The table below lists the shear modulus and elastic constant C33 of 14 crystals that contain copper, calculated with PBEsol in the unnamed plane-wave code.

```
crystal	structure	shear modulus (GPa)	C33 (GPa)
CoCu2Mo	P4mm	85.88	248.31
Ta2Al5Cu	P4/mmm	84.96	256.51
AlCoCuRu	P4mm	83.59	271.81
Cu5Pt3	R-3m	71.35	339.97
Ti2Al9Ni2Cu2	P3m1	63.64	218.87
Ti2CoCuSb2	R3m	56.50	209.32
SrCuN	P6_3/mmc	50.34	146.48
Ni5CuSn6	P-3m1	50.18	182.07
LuCuO2	R-3m	37.88	320.93
CuAg5Sn6	P-3m1	21.30	140.97
LaCu2	P6/mmm	20.15	81.85
HfZnCu2S4	I-42m	17.24	101.03
In2CuBiSe2	I-4m2	14.72	58.13
CuAgI2	P3m1	10.20	71.03
```

As a rule, the higher the elastic constant C33, the higher the shear modulus, though not without exceptions. One pair that goes against it is LuCuO2 (elastic constant C33 320.93 GPa, shear modulus 37.88 GPa) and Ti2Al9Ni2Cu2 (elastic constant C33 218.87 GPa, shear modulus 63.64 GPa). LuCuO2 has the higher elastic constant C33, yet its shear modulus is lower. Cu5Pt3 is another exception: its elastic constant C33 is higher than that of CoCu2Mo (339.97 GPa against 248.31 GPa), yet its shear modulus is lower (71.35 GPa against 85.88 GPa). The elastic constant C33 ranges from 58.13 GPa for In2CuBiSe2 up to 339.97 GPa for Cu5Pt3.